## Films with (001) faces: band gap, electron affinity and ionisation energy

The table lists the band gap, electron affinity and ionisation energy of 7 films with (001) faces, which we calculate with r2SCAN+D3(BJ) in VASP 6.6.1. The structures come from a prior relaxation with r2SCAN.

\begin{tabular}{lrrrrr}
\hline
crystal & crystal structure & film & band gap (eV) & electron affinity (eV) & ionisation energy (eV) \\
\hline
GeO2(001) & P4\_12\_12 & 9.0 Å & 2.77 & 5.575 & 8.345 \\
SiGeO4(001) & P-42\_1m & 16.7 Å & 1.65 & 4.980 & 6.627 \\
CdO(001) & rock salt & 7.1 Å & 0.27 & 4.720 & 4.991 \\
Sb2O3(001) & Pccn & 10.8 Å & 2.08 & 3.294 & 5.371 \\
PbF2(001) & P4\_12\_12 & 8.0 Å & 4.98 & 1.791 & 6.774 \\
CaSO4(001) & Cmcm & 3.5 Å & 5.64 & 1.525 & 7.163 \\
MgF2(001) & rutile & 7.5 Å & 6.90 & 1.267 & 8.164 \\
\hline
\end{tabular}

GeO2(001) has the largest electron affinity in the table (5.575 eV), and MgF2(001) has the smallest electron affinity (1.267 eV). A larger band gap largely goes together with a smaller electron affinity, though not for every pair of crystals. The tendency does not hold for GeO2(001) and CdO(001). With a band gap of 2.77 eV, GeO2(001) exceeds CdO(001) (0.27 eV) in this respect, but its electron affinity of 5.575 eV is larger than that of CdO(001), which is 4.720 eV.